## Calculated ionisation energy and band gap of films that contain fluorine

The table below gives the ionisation energy and band gap of 8 films that contain fluorine. All values were obtained from PBE calculations carried out in VASP 6.6.1. Structural relaxation had been performed separately, using PBEsol, before the properties were calculated.

| crystal | crystal structure | film | ionisation energy (eV) | band gap (eV) |
|---|---|---|---|---|
| SrZnNF(100) | P4/nmm | 7.3 Å | 4.552 | 1.05 |
| CaHF(110) | half-Heusler | 9.5 Å | 4.790 | 3.82 |
| KF(110) | – | 11 Å, K at the surface | 5.577 | 4.68 |
| AgHF2(11-20) | R-3m | 7.4 Å | 5.972 | 1.90 |
| K2AgF3(110) | – | 11 Å, Ag at the surface | 6.297 | 2.01 |
| PbF2(001) | P2_12_12_1 | 16.1 Å | 6.419 | 4.15 |
| Mg3H2Cl2F2(100) | – | 7 Å, F at the surface | 6.692 | 4.71 |
| Li3Al3H2F10(110) | – | 9 Å, H at the surface | 7.595 | 5.71 |

Crystals with a larger band gap generally have a higher ionisation energy as well. This tendency is not without exceptions. CaHF(110) has a larger band gap than AgHF2(11-20) (3.82 eV against 1.90 eV), yet its ionisation energy is lower (4.790 eV against 5.972 eV). At 5.71 eV, the band gap of Li3Al3H2F10(110) is the largest in the set. The smallest value, 1.05 eV, belongs to SrZnNF(100).